The table below lists the density and volume per atom of 15 elemental crystals. All values were calculated with SCAN in VASP 6.6.1.

```
crystal  structure  density (g/cm³)  volume per atom (Å³)
Ca             bcc             1.53                  43.5
Mg          I4/mmm             1.77                  22.7
Si         diamond             2.33                  20.0
Al             fcc             2.78                  16.1
Zn             fcc             7.77                  14.0
Cd             bcc             8.63                  21.6
Mo             bcc            10.23                  15.6
Lu             bcc            10.38                  28.0
Ag             bcc            10.45                  17.1
Pd             bcc            12.00                  14.7
W              fcc            19.19                  15.9
W              bcc            19.49                  15.7
Pt             fcc            21.90                  14.8
Os             hcp            23.09                  13.7
Ir             fcc            23.47                  13.6
```

As a rule, where the density is higher, the volume per atom is smaller. Compare W (fcc) with Zn: although W (fcc) has the higher density, 19.19 g/cm³ as opposed to 7.77 g/cm³, its volume per atom (15.9 Å³) is larger than that of Zn (14.0 Å³). The atoms of W (fcc) take up more room than those of Zn, yet W (fcc) is denser. The reason is the mean atomic mass, which is 184 u for W (fcc) and 65 u for Zn. No crystal here exceeds Ir in density, which reaches 23.47 g/cm³, and none falls below Ca, which comes to 1.53 g/cm³. Mo and Lu have nearly the same density, 10.23 g/cm³ and 10.38 g/cm³, but clearly different volume per atom: 15.6 Å³ against 28.0 Å³.